## Computed maximum gap near the Fermi level, change in volume per atom and distance to the site's neighbours of point defects in crystals that contain aluminium

The table below lists maximum gap near the Fermi level, change in volume per atom and distance to the site's neighbours for 16 point defects in crystals that contain aluminium. These are calculated values, obtained with PBEsol using VASP.

| crystal | crystal structure | defect | max. gap near the Fermi level (eV) | change in volume (%) | mean distance to neighbours (Å) |
|---|---|---|---|---|---|
| CsAlO2 | Fd-3m | Zn-doped, cell of 32 atoms | 4.08 | 2.559 | 1.8937 |
| Al3Ga3In2N8 | Pm | Ge-doped, cell of 32 atoms | 1.12 | 1.247 | 1.9270 |
| Na2LiAlH6 | Fm-3m | Ag-doped, cell of 40 atoms | 0.98 | 3.095 | 1.9285 |
| TaAlO4 | Cmmm | W-doped, cell of 24 atoms | 1.03 | -0.863 | 1.9649 |
| Al5GaN6 | P31m | 16.7% O | 2.95 | 2.602 | 1.9737 |
| AlGa2N3 | Cm | 16.7% Mg | 2.47 | 1.113 | 2.0440 |
| LuAlGa2O6 | R3 | Zn-doped, cell of 40 atoms | 2.97 | 1.656 | 2.0595 |
| Al3InO6 | Cm | 16.7% N | 2.81 | 2.109 | 2.0663 |
| ScAl3N4 | P3m1 | Pb-doped, cell of 32 atoms | 1.68 | 4.029 | 2.2557 |
| Al2PbS4 | Cccm | Ga-doped, cell of 28 atoms | 2.60 | 0.049 | 2.2897 |
| LiAlO2 | Pna2_1 | Cd-doped, cell of 32 atoms | 3.46 | 5.307 | 2.2938 |
| Rb2KAlF6 | Fm-3m | Na-doped, cell of 40 atoms | 6.64 | -2.752 | 2.4183 |
| GaAlP2 | P-4m2 | Se-doped, cell of 32 atoms | 1.29 | 0.615 | 2.5277 |
| Al4Ga2As3P3 | Pm | Te-doped, cell of 24 atoms | 1.29 | 2.100 | 2.6648 |
| InAlSb2 | R3m | Cd-doped, −1% biaxial strain in the (0001) plane, cell of 28 atoms | 0.39 | 0.407 | 2.7554 |
| Al5GaSb6 | Cm | 5.56% Te | 0.82 | 0.659 | 2.7592 |

For these crystals, knowing the change in volume per atom does not help much in guessing the maximum gap near the Fermi level. Looking at the maximum gap near the Fermi level, the range runs from 0.39 eV for Cd-doped InAlSb2 up to 6.64 eV for Na-doped Rb2KAlF6.